**Computed band gap, volume per atom and density in crystals of space group P2**

Calculations with PBEsol, performed in VASP, provide the band gap, volume per atom and density of the 11 crystals of space group P2 gathered in the following table.

```
crystal      band gap (eV)  volume per atom (Å³)  density (g/cm³)
ZrHfSiGeO8            4.17                 10.00              6.9
LuTa2AlO8             3.68                 11.18              8.6
TaNbAl2O8             3.31                 10.04              6.3
TaNbBi2O8             2.37                 13.13              8.6
TaVAl2O8              1.70                  9.63              5.9
AlCuW2O8              0.77                 10.36              7.8
Hf3SnS8               0.17                 21.46              5.9
ZrTaVSi6              0.00                 14.36              6.3
Zr2TiVSi8             0.00                 14.71              4.8
AlGa2InP2N2           0.00                 16.27              4.7
In8As5P3              0.00                 27.15              5.3
```

On the whole, the band gap is smaller where the volume per atom is larger, although the trend is not strict. An example of an exception is provided by LuTa2AlO8 and TaVAl2O8. The volume per atom is larger for LuTa2AlO8 (11.18 Å³) than for TaVAl2O8 (9.63 Å³), but the band gap is larger for LuTa2AlO8, at 3.68 eV against 1.70 eV. Among these crystals, In8As5P3 has the largest volume per atom, at 27.15 Å³, while TaVAl2O8 has the smallest, at 9.63 Å³. The mean volume per atom is 10.72 Å³ among the 6 crystals that contain oxygen and 18.79 Å³ among the remaining ones.